Volume per atom, maximum zone-centre phonon frequency without LO shift, minimum optical phonon frequency and Fermi velocity across a set of crystals of two elements

The table below lists the calculated volume per atom, maximum zone-centre phonon frequency without LO shift, minimum optical phonon frequency and Fermi velocity of 10 crystals of two elements, obtained with PBE in CP2K 2026.2.

| crystal | structure | volume per atom (Å³) | max. phonon at Γ, no LO shift (cm⁻¹) | min. optical phonon at Γ (cm⁻¹) | mean Fermi velocity (×10⁵ m/s) |
|---|---|---|---|---|---|
| Al3Ag | P4/mmm | 16.8 | 277.6 | 65.48 | 11.02 |
| Pt2Si | I4/mmm | 15.8 | 331.1 | 132.77 | 10.19 |
| Hg2Bi | P6/mmm | 28.3 | 55.6 | -25.90 | 9.15 |
| LiAu | NiAs type | 19.1 | 333.4 | 76.47 | 8.26 |
| Al3Rh | Cu3Au type | 14.5 | 348.1 | 126.28 | 6.14 |
| LaHg2 | P6/mmm | 27.3 | 108.9 | 36.33 | 5.13 |
| NbAl | P4/mmm | 16.8 | 300.7 | 213.92 | 5.13 |
| ZrAl | P4/mmm | 19.3 | 276.1 | 228.94 | 4.93 |
| Ti2O | CdI2 type | 12.4 | 480.4 | 155.66 | 3.71 |
| ZrTa | P-3m1 | 20.6 | 180.3 | -85.24 | 2.75 |

In this set the maximum zone-centre phonon frequency without LO shift and the volume per atom pull in opposite directions: where the maximum zone-centre phonon frequency without LO shift is higher, the volume per atom is mostly smaller. Still, there are departures from the trend, such as LiAu and Al3Ag. Here LiAu has the higher maximum zone-centre phonon frequency without LO shift, at 333.4 cm⁻¹ against 277.6 cm⁻¹, while its volume per atom is larger, at 19.1 Å³ against 16.8 Å³. Among these crystals, Hg2Bi has the largest volume per atom at 28.3 Å³, while Ti2O has the smallest at 12.4 Å³.

Negative values in the phonon frequencies should be read as imaginary frequencies. Where they appear, the structure is not stable in this form.